For 10 crystals of space group P3m1 that contain selenium, the table gives the volume per atom, maximum zone-centre phonon frequency without LO shift and density as calculated with SevenNet-0 in SevenNet. Unlike the other columns, the mean atomic mass is fixed by the chemical formula.

| crystal | volume per atom (Å³) | max. phonon at Γ, no LO shift (cm⁻¹) | density (g/cm³) | mean atomic mass (u) |
|---|---|---|---|---|
| Li3LaSeC | 16.0 | 574.9 | 4.331 | 42 |
| MgCd5Se3S3 | 27.6 | 318.4 | 4.618 | 77 |
| MgZn3Se4 | 24.5 | 280.4 | 4.550 | 67 |
| Y2CdSe4 | 34.6 | 270.6 | 4.161 | 87 |
| Hg6SeS5 | 27.7 | 258.4 | 7.197 | 120 |
| Zn2TeSe | 26.6 | 184.9 | 5.264 | 84 |
| Ge2Sn4Te5Se | 30.8 | 162.3 | 6.008 | 111 |
| Cd2TeSe | 33.1 | 157.9 | 5.405 | 108 |
| Hg4TeSe3 | 32.4 | 154.8 | 7.481 | 146 |
| Hg2TeSe | 34.0 | 143.9 | 7.422 | 152 |

The volume per atom and the mean atomic mass tend to rise together. Compare Y2CdSe4 with Hg6SeS5: the volume per atom is 34.6 Å³ and 27.7 Å³, so Y2CdSe4 has the larger volume per atom. The mean atomic mass of Y2CdSe4 (87 u) is nevertheless lower than that of Hg6SeS5 (120 u).